### Table of elastic constant C44 and mean nearest-neighbour distance for crystals of space group P4mm

Table lists 7 crystals of space group P4mm with elastic constant C44 and mean nearest-neighbour distance, calculated with EAM in LAMMPS 22 Jul 2025.

| crystal | C44 (GPa) | mean nearest-neighbour distance (Å) |
|---|---|---|
| CoCu2Pt | 84 | 2.532 |
| CoCu2Ag3 | 61 | 2.629 |
| ZrTaCu2 | 76 | 2.683 |
| Au5Pt3 | 39 | 2.793 |
| Fe2Co3Pt3 | 99 | 2.500 |
| Fe2Co3Ni3 | 107 | 2.507 |
| Fe2Co3Pd3 | 95 | 2.526 |

Range of mean nearest-neighbour distance: from 2.500 Å for Fe2Co3Pt3 to 2.793 Å for Au5Pt3. In most rows a larger mean nearest-neighbour distance goes with a lower elastic constant C44.

Counterexample: mean nearest-neighbour distance of ZrTaCu2 is larger than that of CoCu2Ag3 (2.683 Å, 2.629 Å), yet the elastic constant C44 of ZrTaCu2 is higher (76 GPa, 61 GPa). Down the group, mean nearest-neighbour distance does not change in one direction: Fe2Co3Ni3 2.507 Å, Fe2Co3Pd3 2.526 Å, Fe2Co3Pt3 2.500 Å.